The values of shear modulus, mean nearest-neighbour distance and Debye temperature shown here for 6 crystals of space group Cm that contain antimony were obtained from calculations with SevenNet-l3i5, run in SevenNet.

```
crystal	shear modulus (GPa)	mean nearest-neighbour distance (Å)	elastic Debye temperature (K)
Al4InSb5	16	2.71	202.5
InPtRuSb	25	2.71	187.3
In7SbAs2P4	26	2.62	248.9
Ni3AgSn2Sb	30	2.57	239.8
AlGa4SbP4	36	2.41	349.0
AlGa5SbN5	26	1.99	298.1
```

On the whole, Debye temperature and mean nearest-neighbour distance move in opposite directions here: where the Debye temperature is higher, the mean nearest-neighbour distance is mostly smaller. The comparison of In7SbAs2P4 with Ni3AgSn2Sb runs against the tendency: the Debye temperature of In7SbAs2P4 is higher (248.9 K against 239.8 K), whereas its mean nearest-neighbour distance is larger (2.62 Å against 2.57 Å). It should be kept in mind that these calculations say nothing about whether each crystal can actually be made. Some of them are known only on paper.